Calculated band gaps of crystals that contain oxygen

For 13 crystals that contain oxygen, the table gives the band gaps as we calculate them with rSCAN, using VASP 6.6.1. We relax the crystal structures with r2SCAN before these calculations. The column of mean atomic masses needs no calculation, since the formula fixes it.

```
crystal     structure  mean atomic mass (u)  band gap (eV)
Sr3HfNb2O9       Cmmm                 51.41          0.000
Au6AsPO8          P23                 88.48          0.000
BaAl2SnO6      P4/mmm                 40.60          0.000
VFeO4            Cmmm                 28.46          0.000
HfNb3O8          Immm                 48.77          0.000
CuWO4             P-1                 51.90          0.000
AlCd2AgO4       I-42m                 52.96          0.255
SnO2             Pbcn                 50.24          2.064
TaNbO5             Pm                 50.55          2.097
Sr2TiSnO6      P4/mmm                 43.78          2.268
LaNb2AlO8          Cm                 39.97          3.345
HfO2           Pca2_1                 70.16          4.927
SiGeO4         C222_1                 27.45          5.079
```

In this table, band gap and mean atomic mass show no clear relation.